The following table gives the effective electron mass, volume per atom and minimum direct gap of 15 crystals that contain oxygen, as calculated with PBEsol+D3 in SIESTA. The column for the mean atomic mass was determined by the formula of each compound, not by the calculations.

```json
[
  {"crystal": "SiO2 (P6_3/mmc)", "electron mass (mₑ)": 2.4, "mean atomic mass (u)": 20.03, "volume per atom (Å³)": 17.3, "minimum direct gap (eV)": 6.10},
  {"crystal": "SrMgO4 (I422)", "electron mass (mₑ)": 0.8, "mean atomic mass (u)": 29.32, "volume per atom (Å³)": 11.5, "minimum direct gap (eV)": 2.69},
  {"crystal": "Mg2ZnCdO4 (Pm)", "electron mass (mₑ)": 0.2, "mean atomic mass (u)": 36.30, "volume per atom (Å³)": 12.7, "minimum direct gap (eV)": 1.43},
  {"crystal": "CaSn2O5 (C2/c)", "electron mass (mₑ)": 0.3, "mean atomic mass (u)": 44.69, "volume per atom (Å³)": 13.9, "minimum direct gap (eV)": 1.59},
  {"crystal": "AlIn2Cu3O6 (C2/m)", "electron mass (mₑ)": 0.5, "mean atomic mass (u)": 45.27, "volume per atom (Å³)": 12.3, "minimum direct gap (eV)": 1.20},
  {"crystal": "BaSrO4 (I422)", "electron mass (mₑ)": 0.6, "mean atomic mass (u)": 48.16, "volume per atom (Å³)": 14.7, "minimum direct gap (eV)": 2.52},
  {"crystal": "BaSrO4 (Cmmm)", "electron mass (mₑ)": 0.6, "mean atomic mass (u)": 48.16, "volume per atom (Å³)": 14.9, "minimum direct gap (eV)": 2.43},
  {"crystal": "ZnIn2SnO6 (R3)", "electron mass (mₑ)": 0.2, "mean atomic mass (u)": 50.97, "volume per atom (Å³)": 12.1, "minimum direct gap (eV)": 1.13},
  {"crystal": "MgSn3O4 (Amm2)", "electron mass (mₑ)": 0.3, "mean atomic mass (u)": 55.55, "volume per atom (Å³)": 16.9, "minimum direct gap (eV)": 1.76},
  {"crystal": "MgSn3O4 (I4mm)", "electron mass (mₑ)": 0.3, "mean atomic mass (u)": 55.55, "volume per atom (Å³)": 16.7, "minimum direct gap (eV)": 1.61},
  {"crystal": "Sr2Sb2S3O2 (C2/m)", "electron mass (mₑ)": 0.4, "mean atomic mass (u)": 60.77, "volume per atom (Å³)": 20.9, "minimum direct gap (eV)": 1.06},
  {"crystal": "K3AuO (Pm-3m)", "electron mass (mₑ)": 0.3, "mean atomic mass (u)": 66.05, "volume per atom (Å³)": 27.1, "minimum direct gap (eV)": 0.44},
  {"crystal": "Ba2BiSbO6 (Fm-3m)", "electron mass (mₑ)": 0.3, "mean atomic mass (u)": 70.14, "volume per atom (Å³)": 15.8, "minimum direct gap (eV)": 2.52},
  {"crystal": "SrBiIO2 (Cmcm)", "electron mass (mₑ)": 0.5, "mean atomic mass (u)": 91.10, "volume per atom (Å³)": 21.9, "minimum direct gap (eV)": 3.16},
  {"crystal": "Ba4As2O (I4/mmm)", "electron mass (mₑ)": 0.2, "mean atomic mass (u)": 102.17, "volume per atom (Å³)": 31.7, "minimum direct gap (eV)": 0.74}
]
```

The largest minimum direct gap in the table was found for SiO2 (6.10 eV), the smallest for K3AuO (0.44 eV). A tendency was apparent for the minimum direct gap to be larger in crystals whose effective electron mass was larger. An exception to this tendency was AlIn2Cu3O6: its effective electron mass was larger than that of Ba2BiSbO6 (0.5 mₑ against 0.3 mₑ), yet its minimum direct gap was smaller (1.20 eV against 2.52 eV).